This table covers 7 iridium-doped crystals. Listed are distance to the site's neighbours, change in volume per atom and substitution energy, calculated at the SevenNet-0 level with SevenNet.

```
crystal  crystal structure                      defect  mean distance to neighbours (Å)  change in volume (%)  substitution energy (eV)
Si2N2O              Cmc2_1  Ir-doped, cell of 60 atoms                           1.9415                  1.25                      7.26
RuO2              P4_2/mnm  Ir-doped, cell of 24 atoms                           1.9999                  0.29                      0.61
BaPtSi3               I4mm  Ir-doped, cell of 25 atoms                           2.4498                 −0.21                      0.32
FeAs2                 Pnnm  Ir-doped, cell of 24 atoms                           2.5097                  2.73                     −0.40
FeRh             CsCl type  Ir-doped, cell of 32 atoms                           2.6065                 −0.10                      0.12
Os                     hcp  Ir-doped, cell of 36 atoms                           2.7626                  0.10                     −0.01
Ti                     hcp  Ir-doped, cell of 36 atoms                           2.8564                 −1.42                     −2.43
```

Values of distance to the site's neighbours range from 1.9415 Å for Ir-doped Si2N2O to 2.8564 Å for Ir-doped Ti. Crystals with a larger distance to the site's neighbours mostly have a lower substitution energy. The tendency does not hold for Ir-doped FeRh and Ir-doped FeAs2. With distance to the site's neighbours values of 2.6065 Å and 2.5097 Å, the substitution energy of Ir-doped FeRh is higher: 0.12 eV against −0.40 eV.